We calculated the work function and density of states near the Fermi level of 17 films with (110) faces using r2SCAN as implemented in VASP 6.6.1. The table below collects the values. Before these calculations, the crystal structures had been relaxed with LDA.

| crystal | crystal structure | film | work function (eV) | DOS within 0.2 eV of the Fermi level (states/eV per atom) |
|---|---|---|---|---|
| AlCo(110) | CsCl type | 7.9 Å | 4.94 | 0.577 |
| FeCoNiPt(110) | P4mm | 5.5 Å | 4.90 | 0.728 |
| Si2Sn(110) | I4_1/amd | 8.7 Å | 4.78 | 0.485 |
| TiAl2Ru3(110) | – | 12 Å, Ti at the surface | 4.75 | 0.585 |
| AlRu(110) | CsCl type | 6.3 Å | 4.74 | 0.801 |
| NbAlRu2(110) | Heusler | 4.3 Å | 4.62 | 0.694 |
| Ni3Sn2Sb2(110) | C2/m | 11.3 Å | 4.47 | 0.324 |
| ZrAl2Ru3(110) | – | 12 Å, Zr at the surface | 4.46 | 0.741 |
| HgPd(110) | – | 11 Å, Hg at the surface | 4.42 | 0.326 |
| W2Mo(110) | Cmme | 5.1 Å | 4.30 | 0.883 |
| W3Si4Ge2(110) | C2/m | 7.6 Å | 4.29 | 0.429 |
| Al2CuAg(110) | P4mm | 4.0 Å | 4.28 | 0.328 |
| MgAl2Ru3(110) | – | 12 Å, Mg at the surface | 3.97 | 0.998 |
| LaAlGe(110) | I4_1md | 7.6 Å | 3.59 | 0.466 |
| TmZn(110) | CsCl type | 4.9 Å | 3.33 | 1.696 |
| TiN(110) | rock salt | 5.9 Å | 3.14 | 0.447 |
| HfTiN2(110) | P4/mmm | 6.5 Å | 2.19 | 0.418 |

Among these crystals, TmZn(110) had the highest density of states near the Fermi level, at 1.696 states/eV per atom, and Ni3Sn2Sb2(110) the lowest, at 0.324 states/eV per atom. No clear link between the work function and the density of states near the Fermi level emerged from these values.